**Computed maximum atomic spin moment and density of states near the Fermi level of palladium vacancies in crystals that contain palladium**

Below are the maximum atomic spin moment and density of states near the Fermi level of 13 palladium vacancies in crystals that contain palladium, all calculated with PBEsol in VASP 6.6.1.

<table>
<tr><th>crystal</th><th>crystal structure</th><th>defect</th><th>max. spin moment of an atom (μB)</th><th>DOS within 0.4 eV of the Fermi level (states/eV per atom)</th></tr>
<tr><td>MnPd</td><td>P4/mmm</td><td>Pd vacancy, cell of 31 atoms</td><td>3.7</td><td>0.55</td></tr>
<tr><td>FePd3</td><td>Cu3Au type</td><td>Pd vacancy, cell of 31 atoms</td><td>3.2</td><td>0.98</td></tr>
<tr><td>Mn2PdIr</td><td>C2/m</td><td>Pd vacancy, cell of 31 atoms</td><td>3.2</td><td>1.00</td></tr>
<tr><td>Fe2PdPt</td><td>I4/mmm</td><td>Pd vacancy, cell of 31 atoms</td><td>2.9</td><td>0.79</td></tr>
<tr><td>FePd</td><td>R-3m</td><td>Pd vacancy, cell of 31 atoms</td><td>2.9</td><td>0.98</td></tr>
<tr><td>Fe4CoNi2Pd</td><td>Amm2</td><td>Pd vacancy, cell of 31 atoms</td><td>2.7</td><td>1.02</td></tr>
<tr><td>Fe6PdPt</td><td>P4/mmm</td><td>Pd vacancy, cell of 31 atoms</td><td>2.7</td><td>1.21</td></tr>
<tr><td>CoPd</td><td>R-3m</td><td>Pd vacancy, cell of 31 atoms</td><td>1.9</td><td>1.23</td></tr>
<tr><td>CoNiPd</td><td>P3m1</td><td>Pd vacancy, cell of 26 atoms</td><td>1.9</td><td>1.25</td></tr>
<tr><td>Co2Pd</td><td>Immm</td><td>Pd vacancy, cell of 26 atoms</td><td>1.9</td><td>1.14</td></tr>
<tr><td>CoNi9Pd2</td><td>P4/mmm</td><td>Pd vacancy, cell of 47 atoms</td><td>1.8</td><td>1.45</td></tr>
<tr><td>NiPd</td><td>WC type</td><td>Pd vacancy, cell of 35 atoms</td><td>0.8</td><td>1.60</td></tr>
<tr><td>Ni2Pd</td><td>P-3m1</td><td>Pd vacancy, cell of 26 atoms</td><td>0.8</td><td>1.53</td></tr>
</table>

Of all the crystals here, the Pd vacancy in NiPd has the highest density of states near the Fermi level (1.60 states/eV per atom) and the Pd vacancy in MnPd the lowest (0.55 states/eV per atom). On the whole, the maximum atomic spin moment falls as the density of states near the Fermi level rises in this table. The Pd vacancy in Mn2PdIr and the Pd vacancy in Fe2PdPt go the other way. The density of states near the Fermi level is 1.00 states/eV per atom for the Pd vacancy in Mn2PdIr and 0.79 states/eV per atom for the Pd vacancy in Fe2PdPt, so higher for the Pd vacancy in Mn2PdIr, but the maximum atomic spin moment of the Pd vacancy in Mn2PdIr is larger, 3.2 μB against 2.9 μB.